Table of outward shift of the neighbours and defect formation energy for zirconium vacancies

The table lists the outward shift of the neighbours and defect formation energy of 8 zirconium vacancies, calculated with MACE-MPA-0 in MACE.

<table>
<tr><th>crystal</th><th>crystal structure</th><th>defect</th><th>mean outward shift of neighbours (Å)</th><th>defect formation energy (eV)</th></tr>
<tr><td>ZrP</td><td>rock salt</td><td>Zr vacancy, cell of 31 atoms</td><td>-0.102</td><td>-0.176</td></tr>
<tr><td>Zr2Ti3N5</td><td>C2/m</td><td>Zr vacancy, cell of 29 atoms</td><td>0.021</td><td>2.824</td></tr>
<tr><td>ZrHfTiN3</td><td>P3m1</td><td>Zr vacancy, cell of 23 atoms</td><td>0.039</td><td>2.646</td></tr>
<tr><td>Li2ZrTeO6</td><td>R3</td><td>Zr vacancy, cell of 39 atoms</td><td>0.100</td><td>15.215</td></tr>
<tr><td>Zr2CN</td><td>P-3m1</td><td>Zr vacancy (next to 6 C), cell of 35 atoms</td><td>0.122</td><td>7.455</td></tr>
<tr><td>Zr5Sn2C3</td><td>R-3m</td><td>Zr vacancy (site 2 of 3), cell of 29 atoms</td><td>0.146</td><td>4.048</td></tr>
<tr><td>Zr2HfTiO8</td><td>Pm</td><td>Zr vacancy (site 1 of 2), cell of 23 atoms</td><td>0.259</td><td>13.769</td></tr>
<tr><td>ZrO2</td><td>P4_2/nmc</td><td>Zr vacancy, cell of 23 atoms</td><td>0.368</td><td>15.333</td></tr>
</table>

Across the table, the defect formation energy tends to be higher in crystals whose outward shift of the neighbours is larger. The tendency does not hold for the Zr vacancy in Zr5Sn2C3 and the Zr vacancy in Li2ZrTeO6. Although the outward shift of the neighbours of the Zr vacancy in Zr5Sn2C3, 0.146 Å, is larger than that of the Zr vacancy in Li2ZrTeO6, 0.100 Å, its defect formation energy of 4.048 eV is lower than the 15.215 eV of the Zr vacancy in Li2ZrTeO6. Only neutral defects are considered. Atoms removed or added are exchanged with the pure elements.